Notes on crystals with the zinc-blende structure: minimum direct gap and Young's modulus

The table below covers 17 crystals with the zinc-blende structure. Its columns give the minimum direct gap and Young's modulus. None of these values was measured. They come from PBEsol calculations in GPAW.

```
crystal  minimum direct gap (eV)  Young's modulus (GPa)
AgCl                         1.0                    6.4
LaAs                         1.3                    7.0
ZnTe                         1.3                   63.2
ZnSe                         1.2                   75.6
AlAs                         1.9                   99.7
GaAs                         0.4                  104.6
ZnO                          0.6                  108.7
AlP                          3.1                  116.2
MgO                          3.5                  120.4
ScN                          2.3                  120.4
BeSe                         4.2                  130.2
GaN                          1.6                  254.2
BAs                          3.3                  295.7
GeC                          3.4                  356.6
BP                           3.4                  370.7
SiC                          4.4                  434.9
BN                           8.8                  875.8
```

The largest minimum direct gap belongs to BN (8.8 eV). The smallest minimum direct gap belongs to GaAs (0.4 eV). Crystals with a higher Young's modulus tend to have a larger minimum direct gap as well. GaAs and LaAs break the pattern. GaAs has the higher Young's modulus, at 104.6 GPa against 7.0 GPa. Its minimum direct gap, 0.4 eV, is smaller than the 1.3 eV of LaAs. Compare ZnO with ZnTe as well. For ZnO, the Young's modulus is higher: 108.7 GPa against 63.2 GPa. The minimum direct gap of ZnO is smaller all the same, with 0.6 eV against 1.3 eV.